Crystals of space group C2/m: volume per atom and Poisson's ratio

The table below lists the calculated volume per atom and Poisson's ratio of 12 crystals of space group C2/m. All values were obtained with PET-OMat-S in UPET.

| crystal | volume per atom (Å³) | Poisson's ratio |
|---|---|---|
| NiSnP2O8 | 11.68 | 0.21 |
| Hf2TaNbC4 | 11.86 | 0.22 |
| FeCo2Pt3 | 13.66 | 0.23 |
| Ta2NiSnO8 | 14.18 | 0.25 |
| Si5Pb | 23.33 | 0.26 |
| HfGeN2 | 12.92 | 0.26 |
| Y2InN3 | 14.21 | 0.27 |
| Zr5HfN6 | 12.06 | 0.27 |
| TaPt5 | 15.81 | 0.33 |
| Li6ZnGa2 | 17.66 | 0.34 |
| GeBiSbTe4 | 31.28 | 0.35 |
| CoCuAu2 | 15.04 | 0.39 |

Crystals with a higher Poisson's ratio tend, on the whole, to have a larger volume per atom as well. The trend fails for Zr5HfN6 against Ta2NiSnO8: Zr5HfN6 leads in Poisson's ratio (0.27 against 0.25), but its volume per atom is smaller (12.06 Å³ against 14.18 Å³). One more counterexample is found in CoCuAu2 and Si5Pb. Even though CoCuAu2 has the higher Poisson's ratio of the two (0.39 versus 0.26), the volume per atom of CoCuAu2 is smaller, at 15.04 Å³ compared with 23.33 Å³. Among these crystals, CoCuAu2 has the highest Poisson's ratio, at 0.39, and NiSnP2O8 the lowest, at 0.21.